Density and band gap of crystals that contain sulfur

This section reports calculated values of the density and band gap for 10 crystals that contain sulfur. All calculations were carried out in VASP at the PBEsol level.

```
crystal,density (g/cm³),band gap (eV)
Zn4Se3S (P-43m),5.101,1.39
Ba3CaRu2S9 (P-3m1),4.641,0.00
Ba2CeWS6 (P4/mmm),5.280,0.00
RhS2 (Pnnm),5.847,0.00
Zr2Sn2Te3SeS4 (Cm),5.103,0.00
Cs5KS6 (Amm2),3.367,1.52
ZnCdHg2Se2S2 (Pmm2),6.580,0.00
Sr2SeSO2 (Cc),4.213,1.12
Mg4HgSe4S (R3m),4.130,0.79
TaNb3S8 (P2/m),5.234,0.00
```

The band gap and the density show a broad tendency to run in opposite directions. Crystals with a larger band gap mostly have a lower density. The trend does not hold for all pairs. The band gap of Zn4Se3S is larger than that of Mg4HgSe4S (1.39 eV against 0.79 eV), but its density is higher (5.101 g/cm³ against 4.130 g/cm³). Among the entries, ZnCdHg2Se2S2 has the highest density, at 6.580 g/cm³, and Cs5KS6 has the lowest density, at 3.367 g/cm³.